Using VASP at the r2SCAN level, I obtained the effective electron mass, formation energy and mean nearest-neighbour distance of 9 crystals of four elements, as listed below.

| crystal | electron mass (mₑ) | formation energy (eV/atom) | mean nearest-neighbour distance (Å) |
|---|---|---|---|
| Na6ZnSe2S2 (Cmc2_1) | 0.27 | -1.24 | 2.63 |
| Y2Tl2S3O (Pm) | 0.65 | -1.96 | 2.62 |
| MgCd5Se3S3 (P3m1) | 0.15 | -0.90 | 2.56 |
| Ga2InAs2P (I-4m2) | 0.06 | -0.42 | 2.46 |
| Y6ScGaN8 (R-3m) | 0.30 | -1.76 | 2.37 |
| Sr3HfPb2O9 (Cmmm) | 0.22 | -2.47 | 2.22 |
| K8SiSn3O12 (Pm) | 0.46 | -1.96 | 2.15 |
| Sr2HfTiO6 (P4/mmm) | 0.70 | -3.59 | 2.14 |
| Sr2LuFeO6 (Fm-3m) | 0.87 | -2.76 | 2.07 |

In most cases, the crystal with the larger effective electron mass has the lower formation energy. One counterexample is Y6ScGaN8 compared with Sr3HfPb2O9. Its effective electron mass is larger (0.30 mₑ versus 0.22 mₑ), while its formation energy is higher (-1.76 eV/atom versus -2.47 eV/atom). I find the highest formation energy for Ga2InAs2P (-0.42 eV/atom) and the lowest for Sr2HfTiO6 (-3.59 eV/atom). Averaged over the 3 crystals that contain strontium, the formation energy is -2.94 eV/atom. The remaining crystals average -1.37 eV/atom.